Table of Young's modulus, transverse speed of sound and minimum direct gap for crystals that contain lithium

The 8 crystals that contain lithium in this table are compared by Young's modulus, transverse speed of sound and minimum direct gap. The calculations used PBE+D3(BJ) and were run in SIESTA 5.4.2.

| crystal | Young's modulus (GPa) | transverse speed of sound (km/s) | minimum direct gap (eV) |
|---|---|---|---|
| LiBr (NiAs type) | 52.3 | 2.419 | 5.3 |
| LiBr (rock salt) | 57.2 | 2.554 | 5.2 |
| LiBr (zinc blende) | 16.5 | 1.429 | 5.2 |
| LiBr (wurtzite) | 15.3 | 1.373 | 5.1 |
| Li2SnF6 (P-31m) | 96.8 | 3.059 | 4.6 |
| LiAgCl2 (R-3m) | 36.9 | 1.824 | 3.2 |
| BaLiTeF (P4/nmm) | 63.0 | 2.244 | 2.9 |
| Li2CuBr3 (P-3m1) | 48.8 | 2.049 | 2.4 |

Li2SnF6 has the highest transverse speed of sound in the table (3.059 km/s). The lowest transverse speed of sound is found for LiBr (wurtzite) (1.373 km/s). There is a general tendency for the transverse speed of sound to be higher where the Young's modulus is higher. BaLiTeF and LiBr (NiAs type) run against this tendency. Although the Young's modulus of BaLiTeF is higher, 63.0 GPa as against 52.3 GPa, its transverse speed of sound (2.244 km/s) is lower than that of LiBr (NiAs type) (2.419 km/s).